**Crystals of space group P3m1: formation energy and maximum zone-centre phonon frequency without LO shift**

For 9 crystals of space group P3m1, the formation energy and maximum zone-centre phonon frequency without LO shift below were calculated with rVV10 using the unnamed code. The mean atomic mass is taken from the formula, not from any calculation.

```
crystal     mean atomic mass (u)  formation energy (eV/atom)  max. phonon at Γ, no LO shift (cm⁻¹)
ZnSiGe2O5                  35.41                       -1.41                                   685
Ga2NCl                     47.23                       -0.42                                   632
CrMo3Se4S4                 65.33                       -0.71                                   435
ScInGe2S5                  51.70                       -0.89                                   325
SnPBr                      76.53                       -0.29                                   289
Hf2TeSe2S                 112.43                       -1.24                                   281
GeBi3SbTe7                142.88                       -0.18                                   151
In3GeBiTe7                126.61                       -0.20                                   142
HgPbTe2                   165.75                       -0.08                                   127
```

The highest formation energy belongs to HgPbTe2 (-0.08 eV/atom), the lowest formation energy to ZnSiGe2O5 (-1.41 eV/atom). Crystals with a higher formation energy mostly have a higher mean atomic mass. Against this, Ga2NCl has a higher formation energy than Hf2TeSe2S (-0.42 eV/atom against -1.24 eV/atom) but a lower mean atomic mass (47.23 u against 112.43 u). Crystals that contain sulfur (3 in the table) average -0.95 eV/atom in formation energy, the remaining ones -0.43 eV/atom.